Properties of crystals with the zinc-blende structure: minimum direct gaps

In the following table, 9 crystals with the zinc-blende structure are compared by their minimum direct gaps, as calculated with PBEsol in Elk. The calculations start from structures previously relaxed with PBE. The mean atomic mass is not a calculated result but follows directly from the chemical formula.

```json
[
  {"crystal": "AlN", "minimum direct gap (eV)": 3.930, "mean atomic mass (u)": 20.5},
  {"crystal": "BP", "minimum direct gap (eV)": 3.358, "mean atomic mass (u)": 20.9},
  {"crystal": "AlP", "minimum direct gap (eV)": 2.979, "mean atomic mass (u)": 29.0},
  {"crystal": "ScN", "minimum direct gap (eV)": 2.359, "mean atomic mass (u)": 29.5},
  {"crystal": "SiGe", "minimum direct gap (eV)": 1.302, "mean atomic mass (u)": 50.4},
  {"crystal": "PbSe", "minimum direct gap (eV)": 1.116, "mean atomic mass (u)": 143.1},
  {"crystal": "ZnSe", "minimum direct gap (eV)": 1.034, "mean atomic mass (u)": 72.2},
  {"crystal": "TiC", "minimum direct gap (eV)": 0.387, "mean atomic mass (u)": 29.9},
  {"crystal": "HfC", "minimum direct gap (eV)": 0.236, "mean atomic mass (u)": 95.3}
]
```

As a rule, though with some exceptions, the mean atomic mass is lower for crystals whose minimum direct gap is larger. Against this tendency, the mean atomic mass of PbSe is higher than that of TiC, 143.1 u as opposed to 29.9 u, even though PbSe has the larger minimum direct gap of the two (1.116 eV as opposed to 0.387 eV). The largest minimum direct gap belongs to AlN (3.930 eV), the smallest to HfC (0.236 eV).